Here are 11 crystals with the wurtzite structure. We calculated their minimum direct gap, lattice parameter a and formation energy with revTPSS, using VASP 6.6.1. The mean atomic mass is just the formula, worked out. No calculation needed.

```
crystal	minimum direct gap (eV)	mean atomic mass (u)	a (Å)	formation energy (eV/atom)
InP	0.74	72.9	4.1804	-0.16
MgSe	2.90	51.6	4.2426	-1.32
BAs	2.15	42.9	3.3665	0.00
CdS	1.30	72.2	4.1886	-0.57
AlN	4.11	20.5	3.1170	-1.45
GaN	1.72	41.9	3.1967	-0.49
SnC	0.74	65.4	3.5746	0.68
CdSe	0.81	95.7	4.3589	-0.55
SiSn	0.19	73.4	4.2344	0.16
SiC	3.90	20.0	3.0755	-0.36
CdTe	0.94	120.0	4.6332	-0.36
```

Now compare the lattice parameter a with the mean atomic mass. A larger lattice parameter a mostly comes with a higher mean atomic mass. Here's an exception. The lattice parameter a of MgSe, 4.2426 Å, is larger than the 4.1804 Å of InP. Even so, the mean atomic mass of MgSe is lower: 51.6 u, where InP has 72.9 u. Here's a series where just one element moves down its group: CdS 4.1886 Å, CdSe 4.3589 Å, CdTe 4.6332 Å. Each step raises the lattice parameter a.